For each of 6 crystals that contain cobalt, the workflow calculated the Debye temperature, volume per atom, bulk modulus and Poisson's ratio with PET-OMat-S, using UPET. The results are collected in the following table.

\begin{tabular}{lrrrr}
\hline
crystal & elastic Debye temperature (K) & volume per atom (Å³) & bulk modulus (GPa) & Poisson's ratio \\
\hline
CoNiTe2 (R-3m) & 190.28 & 18.479 & 86.0 & 0.399 \\
AlInCoCu (P4mm) & 343.32 & 14.347 & 112.8 & 0.314 \\
Ti3Co4Pt (R-3m) & 351.36 & 12.927 & 183.4 & 0.362 \\
CoIr3Si4 (Pm) & 400.91 & 13.798 & 205.8 & 0.302 \\
AlCoCu (Imma) & 411.46 & 12.648 & 136.5 & 0.325 \\
TiAl2Co2 (I4/mmm) & 505.47 & 13.421 & 133.9 & 0.274 \\
\hline
\end{tabular}

In general, a higher Debye temperature goes along with a smaller volume per atom in these crystals, with some exceptions. The comparison between CoIr3Si4 and Ti3Co4Pt departs from this pattern, since CoIr3Si4 has the higher Debye temperature, 400.91 K against 351.36 K, while its volume per atom is larger, 13.798 Å³ against 12.927 Å³.